Surface energy, ionisation energy and minimum direct gap for a set of films that contain arsenic

For this exercise we took 13 films that contain arsenic and calculated their surface energy, ionisation energy and minimum direct gap with r2SCAN+rVV10, using the unnamed code. The results are in the table.

\begin{tabular}{lrrrrr}
\hline
crystal & crystal structure & film & surface energy (J/m²) & ionisation energy (eV) & minimum direct gap (eV) \\
\hline
FeAsSe(010) & P2\_1/c & 5.8 Å & 1.4 & 5.0 & 0.45 \\
RbPb2AsBr2(11-20) & P-6m2 & 6.4 Å & 0.4 & 4.6 & 0.85 \\
Ca4As2O(100) & I4/mmm & 9.0 Å & 1.1 & 3.1 & 0.88 \\
In3SbAsP(100) & Imm2 & 8.7 Å & 0.6 & 4.9 & 0.91 \\
ZnSnAsP(010) & Cc & 12.2 Å & 0.9 & 5.2 & 1.04 \\
Al4SbAsP2(11-20) & R3m & 10.0 Å & 0.9 & 5.2 & 1.10 \\
GaInAs2(11-20) & P3m1 & 10.4 Å & 0.6 & 5.3 & 1.29 \\
In6SbAs2P3(10-10) & P31m & 6.4 Å & 0.7 & 5.4 & 1.53 \\
Ga3As2P(100) & I-4m2 & 10.0 Å & 0.9 & 5.3 & 1.56 \\
BaMg2As2(11-20) & P-3m1 & 8.9 Å & 0.9 & 4.2 & 1.66 \\
Al5As3P2(11-20) & R3m & 8.0 Å & 1.0 & 5.8 & 1.80 \\
ZnInAsTe(11-20) & R3m & 4.3 Å & 0.5 & 5.4 & 2.14 \\
Zn2AsBr(11-20) & R3m & 4.0 Å & 0.3 & 6.0 & 3.16 \\
\hline
\end{tabular}

The highest ionisation energy in the table belonged to Zn2AsBr(11-20), with 6.0 eV, and the lowest to Ca4As2O(100), with 3.1 eV. The ionisation energy and the minimum direct gap tended to move together. Crystals whose ionisation energy was higher mostly had a minimum direct gap that was larger. The trend did not hold for every pair. ZnSnAsP(010) had the higher ionisation energy (5.2 eV against 4.2 eV), yet its minimum direct gap (1.04 eV) was smaller than that of BaMg2As2(11-20) (1.66 eV). It was also useful to average by group. For the 3 crystals that contain zinc, the mean ionisation energy came to 5.5 eV, compared with 4.9 eV for the remaining crystals.